# Computed outward shift of the neighbours and maximum gap near the Fermi level for point defects in crystals that contain bismuth

Listed below are 11 point defects in crystals that contain bismuth with their outward shift of the neighbours and maximum gap near the Fermi level, each worked out in GPAW with PBEsol.

\begin{tabular}{lrrrr}
\hline
crystal & crystal structure & defect & mean outward shift of neighbours (Å) & max. gap near the Fermi level (eV) \\
\hline
InBiSe3 & – & Bi vacancy, sheet, cell of 19 atoms & 0.43 & 0.6 \\
AgBiSe2 & R-3m & Bi vacancy, cell of 27 atoms & 0.21 & 0.5 \\
Bi2SeO2 & I4/mmm & Bi vacancy, cell of 24 atoms & 0.15 & 1.2 \\
BiSbTe2Se & – & Se-on-Sb antisite, sheet, cell of 20 atoms & 0.11 & 0.2 \\
TlBiSe2 & R-3m & Tl-on-Se antisite, +1.2\% biaxial strain in the (0001) plane, cell of 28 atoms & 0.07 & 0.3 \\
Cs2AgBiF6 & Fm-3m & Ag-on-Cs antisite, cell of 30 atoms & 0.02 & 2.2 \\
BiSb3Te5Se & – & Sb vacancy (site 2 of 3), sheet, cell of 19 atoms & -0.04 & 0.5 \\
BiSbSe3 & – & Sb-on-Se antisite (next to 3 Sb), sheet, cell of 35 atoms & -0.06 & 0.4 \\
NaBiSe2 & R3m & Se-on-Bi antisite, cell of 32 atoms & -0.07 & 0.4 \\
Bi4Te5Se & – & Te vacancy (site 2 of 3), sheet, cell of 19 atoms & -0.08 & 0.5 \\
BiAsO4 & P2\_1/c & O vacancy (site 3 of 4), cell of 23 atoms & -0.23 & 3.1 \\
\hline
\end{tabular}

No crystal here goes above the maximum gap near the Fermi level of the O vacancy in BiAsO4, which is 3.1 eV, or below that of the Se-on-Sb antisite in BiSbTe2Se, which is 0.2 eV. Knowing the maximum gap near the Fermi level of a crystal here tells you little about its outward shift of the neighbours.